Crystals of space group F-43m, computed mean nearest-neighbour distance and band gap

The table lists mean nearest-neighbour distance and band gap for 10 crystals of space group F-43m. All values were calculated with AM05 in SIESTA.

```
crystal	mean nearest-neighbour distance (Å)	band gap (eV)
Cu8SeSO2	1.891	1.19
MgZnIn4O8	2.087	1.51
BaSrNiMoO6	2.112	0.48
KCaZrBiO6	2.235	1.05
AlMo4S8	2.314	0.00
Al5AuS8	2.354	1.03
TiCo4Mo	2.434	0.00
ReTeS	2.494	0.00
TaNbRuW	2.740	0.00
Li2HgBi	3.055	0.00
```

The mean nearest-neighbour distance is largest for Li2HgBi (3.055 Å) and smallest for Cu8SeSO2 (1.891 Å). A larger mean nearest-neighbour distance mostly goes with a smaller band gap. Compare MgZnIn4O8 and Cu8SeSO2. For MgZnIn4O8, the mean nearest-neighbour distance is 2.087 Å, for Cu8SeSO2 it is 1.891 Å. So the mean nearest-neighbour distance of MgZnIn4O8 is larger. But the band gap of MgZnIn4O8, 1.51 eV, is larger than that of Cu8SeSO2, 1.19 eV. Compare MgZnIn4O8 and BaSrNiMoO6. The mean nearest-neighbour distance is 2.087 Å and 2.112 Å, nearly equal. The band gap is 1.51 eV and 0.48 eV, clearly different.